Mean nearest-neighbour distance, minimum direct gap, electron affinity and surface energy of films with (110) faces

Using the unnamed code at the HSE06 level, we have calculated the mean nearest-neighbour distance, minimum direct gap, electron affinity and surface energy of 14 films with (110) faces, and the table below sets them side by side.

```
crystal        crystal structure    film  mean nearest-neighbour distance (Å)  minimum direct gap (eV)  electron affinity (eV)  surface energy (J/m²)
TiO2(110)                   Pbcn   7.0 Å                                 1.81                      4.7                    4.00                    0.9
Mg2SbN3(110)              Cmc2_1   5.1 Å                                 1.96                      1.9                    3.90                    1.8
Ga2GeTe(110)               I-42d   8.4 Å                                 2.51                      1.5                    3.81                    0.6
HgZnTe2(110)               I-42d   8.9 Å                                 2.66                      1.9                    3.69                    0.2
CuBSe2(110)                I-42d   9.3 Å                                 2.11                      2.3                    3.62                    0.3
Cu2SiS3(110)              Cmc2_1  16.3 Å                                 2.16                      2.9                    3.50                    0.4
MgZnTe2(110)               I-42d  11.1 Å                                 2.66                      2.9                    3.08                    0.3
Bi2SeO6(110)                Ccce   5.3 Å                                 1.85                      4.4                    2.77                    0.1
ScTaO4(110)                 P2/c   7.3 Å                                 1.88                      5.1                    2.65                    1.4
SrGeF6(110)                Fm-3m  14.9 Å                                 1.87                      7.0                    2.52                    0.6
LaNbO4(110)                 C2/c   4.9 Å                                 1.91                      5.8                    2.07                    0.8
HfO2(110)                 Pca2_1   3.6 Å                                 1.98                      5.7                    1.74                    1.2
YTaO4(110)                  C2/c  14.2 Å                                 1.95                      5.2                    1.02                    1.1
Cs4TlCl5(110)                 I4  15.1 Å                                 3.30                      5.2                    0.68                    0.1
```

We can see a general tendency here: where the minimum direct gap is larger, the electron affinity is mostly smaller. Looking closely, TiO2(110) and CuBSe2(110) do not fit the pattern. The minimum direct gap is 4.7 eV for TiO2(110) and 2.3 eV for CuBSe2(110), while the electron affinity is 4.00 eV for TiO2(110) and 3.62 eV for CuBSe2(110), so the electron affinity of TiO2(110) is larger. The electron affinity is largest for TiO2(110), where it reaches 4.00 eV, and smallest for Cs4TlCl5(110), where it comes to 0.68 eV. Among the crystals, 3 contain tellurium. Their electron affinity averages 3.53 eV, and that of the others averages 2.59 eV.